The electron affinity and minimum direct gap of films that contain oxygen

This table covers 16 films that contain oxygen. For each, the electron affinity and minimum direct gap were computed with revTPSS. VASP 6.6.1 was used. Before these calculations, the structures had been relaxed with r2SCAN.

| crystal | crystal structure | film | electron affinity (eV) | minimum direct gap (eV) |
|---|---|---|---|---|
| CsClO4(001) | F-43m | 12.1 Å | 1.077 | 6.0 |
| KClO3(010) | P2_1/m | 11.2 Å | 1.165 | 5.6 |
| SiO2(100) | rutile | 4.2 Å | 3.905 | 5.0 |
| Li2SiO3(110) | Cmc2_1 | 4.7 Å | 1.442 | 4.1 |
| ZrHfO4(010) | Pc | 15.7 Å | 3.328 | 4.0 |
| ZrO2(100) | P4_2/nmc | 7.2 Å | 2.243 | 3.7 |
| MgSiO3(0001) | R-3 | 4.6 Å | 0.971 | 3.5 |
| KNO3(11-20) | R3m | 11.0 Å | 2.748 | 3.3 |
| MgTi2O5(001) | Cmcm | 5.0 Å | 3.034 | 3.2 |
| NaIO4(001) | I4_1/a | 5.9 Å | 5.466 | 2.8 |
| PbSO3(010) | P2_1/m | 8.0 Å | 3.246 | 2.8 |
| NaNO2(110) | Imm2 | 14.8 Å | 3.051 | 2.7 |
| HfSnO4(110) | I4_1md | 9.7 Å | 5.223 | 2.6 |
| SiGeO4(001) | P-42_1m | 11.2 Å | 5.066 | 1.3 |
| SnO2(001) | P4_2/mnm | 4.8 Å | 5.500 | 1.0 |
| TaRhO4(110) | I4_1md | 7.1 Å | 5.955 | 0.6 |

Crystals with a larger minimum direct gap mostly have a smaller electron affinity. This is a tendency, not a strict rule. SiO2(100) is an exception. Its minimum direct gap is larger than that of KNO3(11-20) (5.0 eV against 3.3 eV). Yet its electron affinity, 3.905 eV, is larger than that of KNO3(11-20), 2.748 eV. The same kind of deviation is also seen when Li2SiO3(110) is compared with MgSiO3(0001). A larger minimum direct gap is computed for Li2SiO3(110) (4.1 eV against 3.5 eV). Even so, a larger electron affinity is computed for Li2SiO3(110) (1.442 eV) than for MgSiO3(0001) (0.971 eV).